## Product of resistivity and mean free path, net spin moment per atom and Drude plasma energy of crystals of two elements: calculated values

Calculations were carried out with VASP 6.6.1 at the PBEsol level for 7 crystals of two elements. The product of resistivity and mean free path, net spin moment per atom and Drude plasma energy obtained are listed below.

```
crystal             resistivity × mean free path (×10⁻¹⁶ Ω m²)  net moment per atom (μB)  Drude plasma energy (eV)
FeCu3 (Cu3Au type)                                        8.19                      0.65                      5.17
GaFe3 (Fm-3m)                                            11.36                      1.47                      4.13
AgIr (P4/mmm)                                             4.86                      0.18                      7.26
AlNi3 (P-6m2)                                             7.55                      0.08                      4.77
Co3Ir (R-3m)                                              5.24                      1.28                      6.47
CoAu (P4/mmm)                                             6.80                      0.86                      6.63
Co5Os (R32)                                               7.22                      0.83                      4.31
```

Where the product of resistivity and mean free path is larger, the Drude plasma energy is mostly lower. FeCu3 goes against this: its product of resistivity and mean free path is larger than that of Co5Os (8.19 ×10⁻¹⁶ Ω m² against 7.22 ×10⁻¹⁶ Ω m²), yet its Drude plasma energy is higher (5.17 eV against 4.31 eV). Among the crystals listed, the Drude plasma energy is highest for AgIr, at 7.26 eV, and lowest for GaFe3, at 4.13 eV.